### Crystals of space group Pmmm that contain tantalum: density, net spin moment per atom and lattice parameter a

Calculations with PBE in VASP supply the density, net spin moment per atom and lattice parameter a of 7 crystals of space group Pmmm that contain tantalum, which the following table sets side by side. PBE usually gives volumes slightly larger than measured ones, and so densities that are slightly too low.

```
crystal    density (g/cm³)  net moment per atom (μB)  a (Å)
HfTi2TaO8             6.94                      0.05   3.07
TaNbVMoS8             4.84                      0.11   3.31
Ta2NbMoS8             5.58                      0.06   3.33
TaV3O8                5.99                      0.33   2.95
TiTa2NbO8             7.41                      0.06   2.97
SrCaTaVO6             6.03                      0.20   3.96
Hf3Ti2Ta3            12.56                      0.17   3.46
```

Between TaV3O8, at 2.95 Å, and SrCaTaVO6, at 3.96 Å, lie the lattice parameters a of all the other crystals. In these crystals, the net spin moment per atom does not follow the lattice parameter a in any clear way. Compare TaV3O8 and TiTa2NbO8: almost equal in lattice parameter a (2.95 Å and 2.97 Å), they part ways in net spin moment per atom (0.33 μB and 0.06 μB).